# Net spin moment per atom and band gap across crystals that contain fluorine

We calculated the net spin moment per atom and band gap of 13 crystals that contain fluorine with PBE, using the unnamed code, and collected the results in the table below. No calculation was needed for the mean atomic mass. It is fixed by each formula.

```
crystal,structure,net moment per atom (μB),band gap (eV),mean atomic mass (u)
NaFeF3,Cmcm,0.800,0.18,27.17
Na2FeCoF6,C2/m,0.700,0.00,27.47
CoF3,R-3c,0.695,0.00,28.98
MnGa2FeF10,C2/m,0.643,0.71,31.44
NiF2,rutile,0.000,1.34,32.23
ZrMnF6,Fm-3m,0.625,2.63,32.52
K3MoF6,Fm-3m,0.300,1.46,32.72
K4CrPtF12,R-3m,0.111,0.00,35.08
K4MnPtF12,R-3m,0.167,2.21,35.24
Cu2SnF6,P-31m,0.021,0.00,39.98
Rb2RuF6,P-3m1,0.222,0.00,42.89
Rb2ReF6,P-3m1,0.333,1.79,52.35
Cs4PtRuF12,P-3m1,0.111,0.00,58.65
```

In this set, the net spin moment per atom and the band gap seem to vary independently of each other. The 3 crystals that contain manganese have a mean band gap of 1.85 eV, the rest one of 0.48 eV.

A calculation like this says nothing about whether each crystal can be made. A few of them are known only on paper.